This table holds work function, mean nearest-neighbour distance and surface energy for 14 films with (110) faces, each obtained from r2SCAN calculations run in the unnamed code.

| crystal | crystal structure | film | work function (eV) | mean nearest-neighbour distance (Å) | surface energy (J/m²) |
|---|---|---|---|---|---|
| Ra(110) | bcc | 17.9 Å | 2.323 | 4.52 | 0.3 |
| Zr3Si(110) | P4_2/n | 7.7 Å | 3.380 | 2.76 | 1.8 |
| Ti2AlGa(110) | Pmmm | 6.9 Å | 4.365 | 2.75 | 1.8 |
| CuPd(110) | CsCl type | 10.5 Å | 5.026 | 2.56 | 1.6 |
| AlRh(110) | CsCl type | 17.0 Å | 4.969 | 2.54 | 2.0 |
| Al2CoRu(110) | Heusler | 10.4 Å | 4.756 | 2.50 | 2.5 |
| TiAlCu2(110) | P4mm | 8.3 Å | 4.333 | 2.48 | 1.7 |
| AlCoAg(110) | I4mm | 8.2 Å | 4.680 | 2.45 | 1.7 |
| ThGa4Co(110) | Cmcm | 4.0 Å | 3.875 | 2.43 | 1.3 |
| Sc2CN(110) | P4/mmm | 6.9 Å | 4.220 | 2.24 | 1.4 |
| HfTi2CN2(110) | I4/mmm | 8.8 Å | 2.927 | 2.08 | 1.4 |
| NbO(110) | Pm-3m | 13.8 Å | 3.212 | 2.08 | 2.4 |
| SrCu2N2(110) | P2/m | 12.5 Å | 2.790 | 1.99 | 0.0 |
| IrO2(110) | Pa-3 | 8.6 Å | 5.273 | 1.95 | 2.3 |

The mean nearest-neighbour distance is largest for Ra(110) at 4.52 Å and smallest for IrO2(110) at 1.95 Å. In this set, mean nearest-neighbour distance shows no clear dependence on work function.